**Computed minimum direct gap, effective electron mass and lattice parameter a across a set of crystals of space group R32**

The table below lists the minimum direct gap, effective electron mass and lattice parameter a of 7 crystals of space group R32, all calculated with PW91 in VASP.

```
crystal     minimum direct gap (eV)  electron mass (mₑ)  a (Å)
SrAl2B2O7                       4.7                 0.5   4.94
Y2TiGeO6                        0.9                 3.8   5.76
Y2TiSnO6                        1.1                 4.3   5.85
SrY2TiO6                        2.3                 1.1   5.87
Y2TiPbO6                        1.7                 2.5   5.88
SrAl2B2S7                       2.5                 0.9   6.03
SrAl2B2Se7                      1.9                 0.7   6.37
```

No clear relation between the effective electron mass and the lattice parameter a is apparent in this table.